The entries of the following table give the minimum direct gap, effective hole mass and effective electron mass of 10 crystals that contain gallium, as computed with LDA in CP2K 2026.2. Structural relaxation had been carried out with PBEsol before the properties were calculated. Unlike the other columns, the mean atomic mass does not come from the calculations. It is fixed by the formula of each crystal.

| crystal | minimum direct gap (eV) | hole mass (mₑ) | mean atomic mass (u) | electron mass (mₑ) |
|---|---|---|---|---|
| AlGa5As6 (Cm) | 0.4 | 0.1 | 69 | 0.02 |
| AlGaInAs3 (Imm2) | 0.3 | 0.1 | 73 | 0.03 |
| Ga5SbAs2P2 (Cm) | 0.3 | 0.1 | 68 | 0.04 |
| AlGaIn3N5 (Cm) | 0.8 | 0.7 | 51 | 0.11 |
| Al3Ga2As3P2 (R3m) | 1.1 | 0.2 | 51 | 0.12 |
| Y3Sc2GaN6 (Cm) | 0.8 | 0.5 | 43 | 0.22 |
| Al3Ga2BN6 (Cm) | 3.2 | 0.7 | 26 | 0.34 |
| Al3GaO6 (R3) | 4.8 | 1.7 | 25 | 0.38 |
| Sc5GaInN7 (Cm) | 1.1 | 0.6 | 36 | 0.40 |
| VGaO4 (Cmmm) | 0.3 | 1.8 | 31 | 0.70 |

For the 4 crystals that contain arsenic, the effective hole mass averages 0.1 mₑ. The remaining entries average 1.0 mₑ. The effective hole mass and the mean atomic mass broadly move in opposite directions. Where the effective hole mass is larger, the mean atomic mass is usually lower. Comparing AlGaIn3N5 with Y3Sc2GaN6 shows a departure from the tendency: AlGaIn3N5 has the larger effective hole mass (0.7 mₑ versus 0.5 mₑ) but the higher mean atomic mass (51 u versus 43 u).